The table below lists density, bulk modulus, Poisson's ratio and shear modulus for 6 crystals of two elements, calculated with r2SCAN+rVV10 in VASP.

<table>
<tr><th>crystal</th><th>structure</th><th>density (g/cm³)</th><th>bulk modulus (GPa)</th><th>Poisson's ratio</th><th>shear modulus (GPa)</th></tr>
<tr><td>RuSb2</td><td>Pnnm</td><td>8.944</td><td>131.1</td><td>0.220</td><td>90</td></tr>
<tr><td>HgSe</td><td>wurtzite</td><td>7.930</td><td>52.5</td><td>0.393</td><td>12</td></tr>
<tr><td>InBi</td><td>zinc blende</td><td>7.058</td><td>38.1</td><td>0.320</td><td>16</td></tr>
<tr><td>GeC</td><td>zinc blende</td><td>5.837</td><td>198.0</td><td>0.183</td><td>159</td></tr>
<tr><td>YN</td><td>NiAs type</td><td>5.741</td><td>159.7</td><td>0.251</td><td>95</td></tr>
<tr><td>BN</td><td>R3m</td><td>2.356</td><td>148.1</td><td>0.217</td><td>103</td></tr>
</table>

Density ranges from 2.356 g/cm³ for BN to 8.944 g/cm³ for RuSb2. Sorting by shear modulus roughly reverses the order by density, with a higher shear modulus usually meaning a lower density. RuSb2 and HgSe do not fit the tendency. The shear modulus of RuSb2 is higher (90 GPa against 12 GPa), while its density is higher (8.944 g/cm³ against 7.930 g/cm³).